**Calculated elastic constant C13, elastic constant C11 and transverse speed of sound for crystals that contain beryllium**

Here we compare elastic constant C13, elastic constant C11 and transverse speed of sound for 14 crystals that contain beryllium. The values come from calculations with PET-MAD-S 1.6, run in UPET.

| crystal | structure | C13 (GPa) | C11 (GPa) | transverse speed of sound (km/s) |
|---|---|---|---|---|
| CaBe2N2 | P-3m1 | 71.88 | 307.37 | 6.8 |
| BeSnP2 | I-42d | 51.49 | 120.21 | 3.5 |
| LiBeAs | P6_3/mmc | 12.34 | 183.67 | 3.4 |
| Be4CdSe2S3 | R3m | 41.07 | 131.47 | 3.4 |
| Na2Be2SbAs | P-6m2 | 6.82 | 134.61 | 2.9 |
| ZnBeSn2As4 | I-4 | 43.97 | 94.55 | 2.6 |
| Be2PbP2 | P-3m1 | 38.20 | 142.46 | 2.6 |
| BeAg2GeS4 | I-42m | 51.25 | 80.90 | 2.4 |
| BeHgSn2As4 | I-4 | 46.44 | 86.90 | 2.3 |
| BeAg2GeS4 | I-4 | 53.22 | 90.25 | 2.2 |
| K4BeAsP | R3m | 8.72 | 33.16 | 2.0 |
| BeAgSb | P6_3mc | 23.78 | 92.28 | 1.6 |
| BeCd4Te5 | R3m | 27.81 | 58.79 | 1.6 |
| BeAuSb | P6_3mc | 44.00 | 109.24 | 1.3 |

Transverse speed of sound spans from 1.3 km/s for BeAuSb to 6.8 km/s for CaBe2N2. So CaBe2N2 has the highest transverse speed of sound and BeAuSb the lowest transverse speed of sound. There is a tendency here. Crystals with a higher transverse speed of sound mostly show a higher elastic constant C11 too.

One exception is BeAg2GeS4 (I-42m) compared with BeAuSb. The transverse speed of sound of BeAg2GeS4 (I-42m) is higher (2.4 km/s against 1.3 km/s). Its elastic constant C11, 80.90 GPa, is still lower than the 109.24 GPa of BeAuSb. BeSnP2 and Be2PbP2 also break the pattern. BeSnP2 has the higher transverse speed of sound, 3.5 km/s against 2.6 km/s. Yet its elastic constant C11 is lower: 120.21 GPa against 142.46 GPa. A caution: some of these crystals exist only on paper. Calculations of this kind do not show which ones can be made.